### Maximum zone-centre phonon frequency without LO shift, longitudinal speed of sound and minimum optical phonon frequency computed for crystals of space group R3m that contain phosphorus

For 8 crystals of space group R3m that contain phosphorus, the maximum zone-centre phonon frequency without LO shift, longitudinal speed of sound and minimum optical phonon frequency were calculated with PBEsol in the unnamed code and are given in the table.

```
crystal      max. phonon at Γ, no LO shift (cm⁻¹)  longitudinal speed of sound (km/s)  min. optical phonon at Γ (cm⁻¹)
Cs4CdAsP                                   328.31                               2.299                               28
K4CdAsP                                    333.96                               3.357                               44
In7As6P                                    308.66                               4.115                               25
Ga2In3As3P2                                327.26                               4.572                               34
GaIn6P7                                    356.76                               4.915                               31
AlGa2In2P5                                 436.87                               5.636                               42
Ga5AsP3N                                   579.38                               5.653                               50
AlB3As2P2                                  727.42                               7.096                               65
```

A longitudinal speed of sound of 7.096 km/s is calculated for AlB3As2P2, the highest value in the table. The lowest, 2.299 km/s, belongs to Cs4CdAsP. Where the longitudinal speed of sound is higher, the maximum zone-centre phonon frequency without LO shift is usually higher too. An exception is In7As6P: its longitudinal speed of sound is higher than that of Cs4CdAsP (4.115 km/s against 2.299 km/s), yet its maximum zone-centre phonon frequency without LO shift is lower (308.66 cm⁻¹ against 328.31 cm⁻¹).